**Crystals that contain sulfur and their calculated mean nearest-neighbour distance, band gap and density of states near the Fermi level**

The table lists the mean nearest-neighbour distance, band gap and density of states near the Fermi level of 16 crystals that contain sulfur, calculated with PBEsol in VASP 6.6.1.

```
crystal	mean nearest-neighbour distance (Å)	band gap (eV)	DOS within 0.2 eV of the Fermi level (states/eV per atom)
TiS (P4/nmm)	2.439	0.0	0.9
KPdS6I (P312)	2.451	0.0	0.6
ScP2S4I (P4/mmm)	2.405	0.0	0.3
ScPb2SbS6 (Fm-3m)	2.643	0.0	0.4
RbLaSn2S6 (P4/mmm)	2.687	0.0	0.2
Ga3Pb2S2 (R-3m)	2.812	0.0	0.6
GaSbTe2S (R3m)	2.782	0.0	0.5
CuAsS2 (P-4m2)	2.345	0.0	0.3
IrS2 (rutile)	2.314	0.0	0.9
Cu3BiS4 (P-43m)	2.310	0.0	0.6
NiGe3S4 (Pmmm)	2.493	0.0	0.5
TaSbS5 (I4mm)	2.352	0.0	0.4
SrTi2PbS6 (P4/mmm)	2.547	0.0	0.3
NbV2MoS6 (R3)	2.344	0.0	0.7
MnAu2GeS4 (I-42m)	2.330	0.0	0.1
MgHg2Se2S (P3m1)	2.741	0.0	0.4
```

No clear relation between density of states near the Fermi level and mean nearest-neighbour distance is apparent in this table.